# Films with (001) faces that contain germanium, mean nearest-neighbour distance and density of states near the Fermi level

For 7 films with (001) faces that contain germanium I calculated the mean nearest-neighbour distance and density of states near the Fermi level with PBEsol, using CP2K. The results are in the table below.

```
crystal,crystal structure,film,mean nearest-neighbour distance (Å),DOS within 0.2 eV of the Fermi level (states/eV per atom)
NiGe(001),Pnma,8.6 Å,2.35,0.49
Ir3SiGe2(001),–,"9 Å, Si at the surface",2.42,0.36
IrGe(001),–,"9 Å, Ge at the surface",2.47,0.46
GaIr3Ge2(001),–,"9 Å, Ga at the surface",2.47,0.50
PdGe(001),Pnma,6.3 Å,2.49,0.51
Ir3Ge2Pb(001),–,"9 Å, Pb at the surface",2.51,0.59
TiGe2(001),Fddd,10.9 Å,2.63,0.74
```

Crystals with a higher density of states near the Fermi level mostly have a larger mean nearest-neighbour distance as well, though not in every case. NiGe(001) does not fit the trend. Compared with Ir3SiGe2(001), its density of states near the Fermi level is higher (0.49 states/eV per atom against 0.36 states/eV per atom), while its mean nearest-neighbour distance is smaller (2.35 Å against 2.42 Å). Mean nearest-neighbour distance ranges from 2.35 Å for NiGe(001) up to 2.63 Å for TiGe2(001).